## Densities of states near the Fermi level of crystals of space group Amm2 that contain molybdenum

The numbers below are calculated, not measured. They give densities of states near the Fermi level for 9 crystals of space group Amm2 that contain molybdenum, from r2SCAN runs in VASP 6.6.1. The structures were relaxed with PBEsol before these calculations. The mean atomic mass column comes straight from the formula, not from the calculations.

```
crystal,DOS within 0.2 eV of the Fermi level (states/eV per atom),mean atomic mass (u)
TaCo3Ir3Mo,0.7,128.8
Co4Ir2WMo,0.5,112.5
WMo,0.5,139.9
TaWMoP3,0.4,92.3
TaReMoP3,0.4,92.7
Ti3Al4Mo3,0.4,53.9
WMoO5,0.3,51.4
TaMoSi3Ge,0.2,72.3
NbMoO5,0.1,38.4
```

Of all these crystals, TaCo3Ir3Mo has the highest density of states near the Fermi level and NbMoO5 the lowest. The values are 0.7 states/eV per atom and 0.1 states/eV per atom. If you sort by density of states near the Fermi level, the mean atomic mass mostly rises along with it. A higher density of states near the Fermi level tends to mean a higher mean atomic mass. Compare TaCo3Ir3Mo with WMo. TaCo3Ir3Mo has a higher density of states near the Fermi level (0.7 states/eV per atom against 0.5 states/eV per atom). Its mean atomic mass, though, is lower: 128.8 u against 139.9 u.

The calculations say nothing about whether each crystal can be made. Some of them exist only on paper.